### Calculated density of states near the Fermi level and substitution energy of strontium-doped crystals

Values of density of states near the Fermi level and substitution energy are given for 15 strontium-doped crystals. All were calculated with r2SCAN in VASP.

```
crystal    crystal structure                      defect  DOS within 0.4 eV of the Fermi level (states/eV per atom)  substitution energy (eV)
BaFe2AsP                I4mm  Sr-doped, cell of 25 atoms                                                       0.64                      0.23
ThPt2            cubic Laves  Sr-doped, cell of 24 atoms                                                       0.64                      0.20
RbIn2Au4              I4/mcm  Sr-doped, cell of 28 atoms                                                       0.33                     −1.19
LaSn3             Cu3Au type  Sr-doped, cell of 32 atoms                                                       0.52                      0.85
AcBa3               P6_3/mmc  Sr-doped, cell of 24 atoms                                                       1.73                     −0.03
LaTi2O6                I-42m  Sr-doped, cell of 36 atoms                                                       0.48                      3.52
CaCu2O3                 Pmmn  Sr-doped, cell of 48 atoms                                                       0.27                      0.31
CsRbSb2O6              Fm-3m  Sr-doped, cell of 40 atoms                                                       0.03                     −5.24
LaB6                   Pm-3m  Sr-doped, cell of 56 atoms                                                       0.13                      0.74
CaPtSi3                 I4mm  Sr-doped, cell of 25 atoms                                                       0.27                      0.00
Rb                       bcc  Sr-doped, cell of 32 atoms                                                       0.88                      0.51
LaY3Se4                Pm-3m  Sr-doped, cell of 32 atoms                                                       0.50                     −0.02
BaPd2As2              I4/mmm  Sr-doped, cell of 25 atoms                                                       0.45                     −0.01
BaAlSi                 P-6m2  Sr-doped, cell of 24 atoms                                                       0.46                      0.07
ThSc3As4               Pm-3m  Sr-doped, cell of 32 atoms                                                       0.20                      0.89
```

The substitution energy is highest for Sr-doped LaTi2O6 (3.52 eV) and lowest for Sr-doped CsRbSb2O6 (−5.24 eV). The data give no consistent trend of substitution energy with density of states near the Fermi level. Averaged over the 3 crystals that contain rubidium, the substitution energy is −1.97 eV. Over the others it is 0.56 eV.

Defect energies are for neutral defects, with atoms exchanged with the pure elements.